# Crystals of space group P3m1 that contain platinum: density of states near the Fermi level and formation energy

With GPAW, the density of states near the Fermi level and formation energy were computed at the r2SCAN level for 16 crystals of space group P3m1 that contain platinum, which are collected in the following table. The mean atomic mass listed in the table follows from the formula of each crystal rather than from the computed results.

<table>
<tr><th>crystal</th><th>mean atomic mass (u)</th><th>DOS within 0.2 eV of the Fermi level (states/eV per atom)</th><th>formation energy (eV/atom)</th></tr>
<tr><td>CoNiPtSi6</td><td>53.5</td><td>0.15</td><td>-0.3884</td></tr>
<tr><td>Al3NiPt</td><td>66.9</td><td>0.19</td><td>-0.8394</td></tr>
<tr><td>Al3CuPt</td><td>67.9</td><td>0.18</td><td>-0.6493</td></tr>
<tr><td>Ni3Pt2Si3Ge2</td><td>79.6</td><td>0.43</td><td>-0.0631</td></tr>
<tr><td>Pd3Pt2Si3Ge2</td><td>93.9</td><td>0.38</td><td>-0.1816</td></tr>
<tr><td>Ta4PtSnC4</td><td>108.6</td><td>0.56</td><td>-0.0116</td></tr>
<tr><td>CoPtMo2</td><td>111.5</td><td>0.85</td><td>0.1277</td></tr>
<tr><td>PtSnPb4C4</td><td>119.1</td><td>0.46</td><td>1.0481</td></tr>
<tr><td>Pd3Pt2Ge2Sn3</td><td>121.1</td><td>0.46</td><td>-0.1861</td></tr>
<tr><td>PdPtAsI</td><td>125.8</td><td>0.65</td><td>-0.1143</td></tr>
<tr><td>FeNiPt2</td><td>126.2</td><td>0.94</td><td>-0.0818</td></tr>
<tr><td>CoNiPt2</td><td>126.9</td><td>0.98</td><td>-0.0191</td></tr>
<tr><td>CuPt</td><td>129.3</td><td>0.50</td><td>-0.1195</td></tr>
<tr><td>PdPtSbI</td><td>137.5</td><td>0.47</td><td>-0.2078</td></tr>
<tr><td>NiPt2Rh</td><td>137.9</td><td>1.11</td><td>0.0167</td></tr>
<tr><td>InHgPt</td><td>170.2</td><td>0.36</td><td>-0.3124</td></tr>
</table>

At the upper end of the range of density of states near the Fermi level lies NiPt2Rh with 1.11 states/eV per atom. At the lower end lies CoNiPtSi6 with 0.15 states/eV per atom. In general, a higher density of states near the Fermi level goes with a higher formation energy in this table, although the relation does not hold for every pair. An exception to this tendency is FeNiPt2: its density of states near the Fermi level is higher than that of PtSnPb4C4 (0.94 states/eV per atom against 0.46 states/eV per atom), yet its formation energy is lower (-0.0818 eV/atom against 1.0481 eV/atom). Likewise, a higher density of states near the Fermi level is obtained for CuPt than for Ni3Pt2Si3Ge2 (0.50 states/eV per atom against 0.43 states/eV per atom), while the formation energy of CuPt, at -0.1195 eV/atom, is lower than the -0.0631 eV/atom computed for Ni3Pt2Si3Ge2. Averaged over the 3 crystals that contain silicon, the density of states near the Fermi level is 0.32 states/eV per atom. For the other crystals the average is 0.59 states/eV per atom. Calculations like these leave open whether all of the crystals can be made, and some of them exist only on paper.